**Crystals that contain tin: formation energy and maximum zone-centre phonon frequency without LO shift**

In this exercise we examine 10 crystals that contain tin. The table reports their formation energy and maximum zone-centre phonon frequency without LO shift, each calculated with PBEsol as implemented in CP2K.

\begin{tabular}{lrrr}
\hline
crystal & structure & formation energy (eV/atom) & max. phonon at Γ, no LO shift (cm⁻¹) \\
\hline
MoSnSe4 & Imma & -0.314 & 248.39 \\
SrAlSn & P-6m2 & -0.387 & 310.72 \\
In3Sn & I4/mmm & -0.002 & 108.32 \\
CoSn & NiAs type & 0.148 & 214.97 \\
Li2SnPbTe4 & I-4 & -0.383 & 331.47 \\
Li2HgSn & F-43m & -0.353 & 282.24 \\
SnC & wurtzite & 0.908 & 608.83 \\
TiGe2SnO6 & Fm-3m & -1.542 & 846.65 \\
ZrSnSe4 & Imma & -0.752 & 244.84 \\
PdSnBr6 & R-3 & -0.604 & 223.91 \\
\hline
\end{tabular}

In this table, the formation energy and the maximum zone-centre phonon frequency without LO shift show no clear relation to each other.